The table below gives the bulk modulus, density of states near the Fermi level and shear modulus of 13 crystals of three elements, all calculated with r2SCAN in the unnamed plane-wave code.

| crystal | bulk modulus (GPa) | DOS within 0.2 eV of the Fermi level (states/eV per atom) | shear modulus (GPa) |
|---|---|---|---|
| LiZn2Rh (Heusler) | 116.75 | 0.3 | 39.63 |
| ScAu7Pt (Imm2) | 152.75 | 0.4 | 17.58 |
| Ca2Ti2O5 (P4/mmm) | 155.56 | 0.3 | 77.34 |
| TiCu2Mo (Pmmm) | 174.19 | 1.0 | 47.31 |
| TiWGe (I4mm) | 194.32 | 0.4 | 104.73 |
| TaNb2W (Heusler) | 214.16 | 1.0 | 55.52 |
| Hf2Nb2C3 (I4/mmm) | 233.57 | 0.6 | 128.68 |
| Zr3HfC4 (Pm-3m) | 234.60 | 0.1 | 177.81 |
| TaNb2Ru3 (P4/mmm) | 248.22 | 1.0 | 63.38 |
| Zr4CN3 (Pm-3m) | 256.50 | 0.3 | 166.90 |
| AlRu2Mo (Heusler) | 262.04 | 0.9 | 97.80 |
| ZrHfN2 (P4/mmm) | 272.87 | 0.3 | 161.62 |
| TaCo2Rh (P4/mmm) | 273.81 | 0.6 | 154.32 |

The table suggests that the shear modulus tends to be higher in crystals whose bulk modulus is higher, at least as a rule. The trend breaks down for TaNb2Ru3 and TiWGe. Although TaNb2Ru3 has the higher bulk modulus of the two (248.22 GPa and 194.32 GPa), its shear modulus is lower than that of TiWGe (63.38 GPa and 104.73 GPa). The shear modulus is highest for Zr3HfC4, at 177.81 GPa, and lowest for ScAu7Pt, at 17.58 GPa.